# Calculated lattice parameter c, net spin moment per atom and formation energy for crystals of space group P-31m that contain boron

Here are calculated lattice parameter c, net spin moment per atom and formation energy for 6 crystals of space group P-31m that contain boron. The calculations were done with PBE in VASP 6.6.1. Mean atomic masses are not from the calculations but from the formulas.

```json
[
  {"crystal": "V10Si6B", "mean atomic mass (u)": 40.5, "c (Å)": 4.86, "net moment per atom (μB)": 0.000, "formation energy (eV/atom)": -0.63},
  {"crystal": "V10Ge6B", "mean atomic mass (u)": 56.2, "c (Å)": 4.95, "net moment per atom (μB)": 0.000, "formation energy (eV/atom)": -0.43},
  {"crystal": "V4Co6Ge6B", "mean atomic mass (u)": 59.1, "c (Å)": 5.02, "net moment per atom (μB)": 0.173, "formation energy (eV/atom)": -0.15},
  {"crystal": "Co10Ge6B", "mean atomic mass (u)": 60.9, "c (Å)": 4.96, "net moment per atom (μB)": 0.216, "formation energy (eV/atom)": -0.13},
  {"crystal": "Cr10Si6B", "mean atomic mass (u)": 41.1, "c (Å)": 4.68, "net moment per atom (μB)": 0.352, "formation energy (eV/atom)": -0.33},
  {"crystal": "Cr10Ge6B", "mean atomic mass (u)": 56.9, "c (Å)": 4.84, "net moment per atom (μB)": 0.622, "formation energy (eV/atom)": -0.04}
]
```

The 3 crystals that contain vanadium have a mean net spin moment per atom of 0.058 μB. The others average 0.397 μB. Where the formation energy is higher, the net spin moment per atom is usually larger too. One exception is V4Co6Ge6B: its formation energy is higher than that of Cr10Si6B (−0.15 eV/atom against −0.33 eV/atom), yet its net spin moment per atom is smaller (0.173 μB against 0.352 μB).